# Density, minimum optical phonon frequency and minimum direct gap for crystals that contain magnesium

This page collects calculated density, minimum optical phonon frequency and minimum direct gap for 6 crystals that contain magnesium. The calculations used revPBE+D3(BJ) as implemented in SIESTA 5.4.2.

| crystal | structure | density (g/cm³) | min. optical phonon at Γ (cm⁻¹) | minimum direct gap (eV) |
|---|---|---|---|---|
| Mg3Se2S | I-4m2 | 2.927 | 61.41 | 3.043 |
| MgZnO2 | P-6m2 | 4.442 | 191.33 | 2.249 |
| SrMgTeSe | R3m | 4.814 | 95.49 | 2.201 |
| Mg4As2Te | P-6m2 | 3.051 | −115.59 | 1.084 |
| Mg4As2Se | P-6m2 | 2.871 | −65.95 | 0.824 |
| Mg4As2S | P-6m2 | 2.568 | −67.82 | 0.790 |

Of all entries, MgZnO2 reaches the highest minimum optical phonon frequency with 191.33 cm⁻¹, while Mg4As2Te stays at −115.59 cm⁻¹, the lowest value listed. The minimum direct gap and the minimum optical phonon frequency tend to rise together: where the minimum direct gap is larger, the minimum optical phonon frequency is usually higher. The tendency does not hold for Mg3Se2S and MgZnO2. With a minimum direct gap of 3.043 eV against 2.249 eV, Mg3Se2S still has a minimum optical phonon frequency of 61.41 cm⁻¹, which is lower than the 191.33 cm⁻¹ of MgZnO2. Down the group, the minimum optical phonon frequency goes up at some steps and down at others (Mg4As2S −67.82 cm⁻¹, Mg4As2Se −65.95 cm⁻¹, Mg4As2Te −115.59 cm⁻¹).

Phonon frequencies below zero are imaginary frequencies written with a minus sign. Any such value means this form of the structure is unstable.